Using r2SCAN in VASP 6.6.1, we obtained the effective hole mass, effective electron mass and minimum direct gap of 6 crystals of space group P2/m. The table shows them. The crystal structures were relaxed with PBE+D3(BJ) beforehand. Mean atomic masses are taken from the formula alone.

```
crystal,mean atomic mass (u),hole mass (mₑ),electron mass (mₑ),minimum direct gap (eV)
HfPtS4,83.6,0.585,0.433,1.1
ZrPtS4,69.1,0.538,0.446,1.0
GeSnS4,53.3,1.032,0.511,1.3
PtSnSe2S2,89.3,0.335,0.662,0.8
InAgI4,121.7,0.862,0.741,1.2
ZrTiN2Cl2,39.7,0.886,1.234,1.9
```

ZrTiN2Cl2 has the largest minimum direct gap, 1.9 eV. PtSnSe2S2 has the smallest minimum direct gap, 0.8 eV. In most cases, a larger minimum direct gap goes with a larger effective hole mass. An exception is ZrTiN2Cl2. Its minimum direct gap of 1.9 eV is larger than the 1.3 eV of GeSnS4. Its effective hole mass of 0.886 mₑ is smaller than the 1.032 mₑ of GeSnS4.